**Table of distance to the site's neighbours and change in volume per atom for point defects in crystals that contain titanium**

What follows is a table of distance to the site's neighbours and change in volume per atom for 13 point defects in crystals that contain titanium, computed with SevenNet-l3i5 in SevenNet 0.13.0.

```
crystal      crystal structure                      defect  mean distance to neighbours (Å)  change in volume (%)
TiSiO4                   F-43m  Al-doped, cell of 24 atoms                           1.7470                  -1.9
Ti2N                    rutile                     12.5% V                           2.0293                  -1.8
TiAl2                 I4_1/amd  Fe-doped, cell of 24 atoms                           2.7619                  -1.5
TiCr2              cubic Laves  Mn-doped, cell of 24 atoms                           2.8667                  -1.2
TiWBi2O8                    C2                     6.25% N                           1.9580                  -0.6
Zr3TiO8                  I-42m  Hf-doped, cell of 48 atoms                           2.0455                  -0.3
Ti3Co3SiGe2                P-6                    16.7% As                           2.5380                   0.1
Zr2HfTiO8                 Cmmm   N-doped, cell of 24 atoms                           2.0869                   0.4
TiSiC2                    P3m1  Ta-doped, cell of 48 atoms                           2.0415                   0.5
TiTaSi4                   Amm2  Ge-doped, cell of 30 atoms                           2.6952                   0.5
TiSnO4                   I-4m2  In-doped, cell of 30 atoms                           2.1583                   1.0
TiCrN2                  P4/mmm                    12.5% Mo                           2.1296                   1.1
TiO2                     Fd-3m                     6.25% F                           1.9531                   1.1
```

The distance to the site's neighbours is largest for Mn-doped TiCr2 (2.8667 Å) and smallest for Al-doped TiSiO4 (1.7470 Å). Knowing the distance to the site's neighbours of a crystal here tells you little about its change in volume per atom. If you separate out the 6 crystals that contain oxygen, their mean distance to the site's neighbours is 1.9915 Å, compared with 2.4375 Å for the rest.